# Crystals of space group R32 compared by phonon-limited resistivity at 300 K and c-axis product of resistivity and mean free path

Using the unnamed code at the r2SCAN level, we have calculated the phonon-limited resistivity at 300 K and c-axis product of resistivity and mean free path of 7 crystals of space group R32, and the table below sets them side by side.

| crystal | resistivity from phonons at 300 K (μΩ cm) | c-axis product of resistivity and mean free path (×10⁻¹⁶ Ω m²) |
|---|---|---|
| Al5Mo | 19 | 17.1 |
| VW2N3 | 18 | 6.1 |
| VMo2N3 | 16 | 6.0 |
| TaAl5 | 12 | 22.1 |
| InAu5 | 10 | 10.7 |
| InAg5 | 5 | 11.5 |
| InCu5 | 4 | 7.6 |

In the table, TaAl5 has the largest c-axis product of resistivity and mean free path and VMo2N3 the smallest, with values of 22.1 ×10⁻¹⁶ Ω m² and 6.0 ×10⁻¹⁶ Ω m² respectively. The phonon-limited resistivity at 300 K does not appear to follow the c-axis product of resistivity and mean free path in any clear way across this table. In the series InCu5 7.6 ×10⁻¹⁶ Ω m², InAg5 11.5 ×10⁻¹⁶ Ω m², InAu5 10.7 ×10⁻¹⁶ Ω m², only one element changes, moving down a group of the periodic table, yet the c-axis product of resistivity and mean free path neither rises nor falls all the way.